CP2K calculations at the PBE level gave the densities of states near the Fermi level of the 12 crystals that contain zirconium listed here. The structures were relaxed beforehand with PBEsol. The column for mean atomic mass is derived from the formula alone.

```
crystal     structure  DOS within 0.2 eV of the Fermi level (states/eV per atom)  mean atomic mass (u)
ZrSi             Pnma                                                       0.25                 59.65
Zr3Al           Pm-3n                                                       1.11                 75.16
Zr2TaC       P6_3/mmc                                                       0.91                 93.85
Zr2HfCN2        P-3m1                                                       0.28                 66.83
ZrV2N3          P-3m1                                                       0.69                 39.19
Zr4CN3          Pm-3m                                                       0.29                 52.37
Zr3Nb3Ga2        Pmm2                                                       1.24                 86.48
Zr2TaNb2N5        R3m                                                       0.40                 61.92
ZrTi2C3          Immm                                                       0.15                 37.17
ZrHfNiSi2       I-4m2                                                       0.83                 76.92
Zr4AlInN2       P-6m2                                                       0.37                 66.84
Zr2HfMoSi4       Pmmm                                                       0.57                 71.15
```

The density of states near the Fermi level ranges from 0.15 states/eV per atom for ZrTi2C3 to 1.24 states/eV per atom for Zr3Nb3Ga2. Density of states near the Fermi level and mean atomic mass mostly rise together here.

ZrV2N3 runs against this: its density of states near the Fermi level is higher than that of Zr2HfCN2 (0.69 states/eV per atom against 0.28 states/eV per atom), but its mean atomic mass is lower (39.19 u against 66.83 u). The density of states near the Fermi level averages 0.41 states/eV per atom over the 5 crystals that contain nitrogen and 0.72 states/eV per atom over all others. Calculations of this kind do not show whether all of these crystals can be made, and some exist only on paper.